## Density of states near the Fermi level, Fermi velocity and mean nearest-neighbour distance of crystals of space group P4/mmm, computed values

All density of states near the Fermi level, Fermi velocity and mean nearest-neighbour distance values for the 12 crystals of space group P4/mmm below were calculated in Quantum ESPRESSO at the PBE level.

\begin{tabular}{lrrr}
\hline
crystal & DOS within 0.2 eV of the Fermi level (states/eV per atom) & mean Fermi velocity (×10⁵ m/s) & mean nearest-neighbour distance (Å) \\
\hline
TiTaCo2 & 0.8 & 2.671 & 2.56 \\
Co2IrMo & 0.9 & 2.856 & 2.61 \\
CoPd & 1.3 & 3.116 & 2.66 \\
FeCo3 & 1.0 & 3.120 & 2.48 \\
La2ZnRh & 0.9 & 3.829 & 3.16 \\
TiPtSi2 & 0.6 & 4.306 & 2.68 \\
PtW & 0.7 & 4.575 & 2.74 \\
Cu3Os & 0.8 & 4.757 & 2.58 \\
NbVCN & 0.6 & 5.080 & 2.14 \\
InAuO & 0.3 & 5.170 & 2.32 \\
InBiN2 & 0.2 & 6.830 & 2.47 \\
CuPbPF & 0.2 & 9.246 & 2.30 \\
\hline
\end{tabular}

In general, a higher density of states near the Fermi level goes along with a lower Fermi velocity in this set. FeCo3 and TiTaCo2 go against this: FeCo3 has the higher density of states near the Fermi level of the two (1.0 states/eV per atom against 0.8 states/eV per atom), yet its Fermi velocity is higher (3.120 ×10⁵ m/s against 2.671 ×10⁵ m/s). A further exception concerns Cu3Os and TiPtSi2: Cu3Os has the higher density of states near the Fermi level of the two, 0.8 states/eV per atom against 0.6 states/eV per atom, yet its Fermi velocity is higher than that of TiPtSi2, with 4.757 ×10⁵ m/s compared with 4.306 ×10⁵ m/s. Among the 4 crystals that contain cobalt, the density of states near the Fermi level averages 1.0 states/eV per atom, whereas the others give a mean of 0.5 states/eV per atom.